**Bulk modulus, elastic constant C44 and Poisson's ratio of crystals that contain oxygen**

The bulk modulus, elastic constant C44 and Poisson's ratio given here for 6 crystals that contain oxygen were calculated, with PET-OMat-S as the method and UPET as the code.

| crystal | bulk modulus (GPa) | C44 (GPa) | Poisson's ratio |
|---|---|---|---|
| La2VCuO6 (P4/mmm) | 164.26 | 4.49 | 0.42 |
| AlCd2AgO4 (I-42m) | 99.57 | 31.60 | 0.39 |
| VGeO4 (I4_1md) | 219.67 | 124.82 | 0.27 |
| TiAl2BiO6 (R3) | 161.91 | 69.49 | 0.29 |
| NdNiO3 (cubic perovskite) | 163.36 | 79.72 | 0.26 |
| La2VAlO6 (P4/mmm) | 173.57 | 83.77 | 0.28 |

In most cases, the crystal with the higher elastic constant C44 has the lower Poisson's ratio. Against the tendency, the Poisson's ratio of VGeO4 is higher than that of NdNiO3 (0.27 against 0.26), even though VGeO4 has the higher elastic constant C44 (124.82 GPa against 79.72 GPa). The Poisson's ratio ranges from 0.26 for NdNiO3 to 0.42 for La2VCuO6.